## Films with (10-10) faces: band gap and electron affinity

Below are 13 films with (10-10) faces. For each one, the table gives band gap and electron affinity. The values come from LDA calculations in GPAW. The structures used here come from an earlier relaxation with r2SCAN.

| crystal | crystal structure | film | band gap (eV) | electron affinity (eV) |
|---|---|---|---|---|
| AlP(10-10) | wurtzite | 10.0 Å | 1.786 | 4.0 |
| ZnS(10-10) | wurtzite | 9.8 Å | 2.165 | 4.1 |
| SiO2(10-10) | R32 | 4.6 Å | 4.014 | 3.1 |
| CdPbSeS(10-10) | P6_3mc | 10.7 Å | 1.343 | 4.2 |
| ZnSe(10-10) | P6_3mc | 6.9 Å | 1.546 | 4.4 |
| SiC(10-10) | wurtzite | 8.0 Å, H-capped | 2.846 | 2.3 |
| HgSe(10-10) | P3_121 | 13.5 Å | 1.041 | 5.0 |
| ScAl2GaO6(10-10) | P-3m1 | 10.9 Å | 2.406 | 3.9 |
| InN(10-10) | wurtzite | 9.2 Å | 0.325 | 5.1 |
| BP(10-10) | wurtzite | 16.5 Å | 0.396 | 4.7 |
| GeSn(10-10) | wurtzite | 7.5 Å, H-capped | 0.691 | 3.9 |
| MgZnO2(10-10) | R-3m | 5.2 Å | 0.604 | 3.7 |
| Ge(10-10) | P6_3/mmc | 3.5 Å, H-capped | 1.592 | 3.2 |

The electron affinity ranges from 2.3 eV for SiC(10-10) to 5.1 eV for InN(10-10). As a rule, a larger band gap comes with a smaller electron affinity. The rule is not strict. Compare ZnS(10-10) with MgZnO2(10-10). ZnS(10-10) has the larger band gap: 2.165 eV against 0.604 eV. Its electron affinity is larger, though: 4.1 eV against 3.7 eV.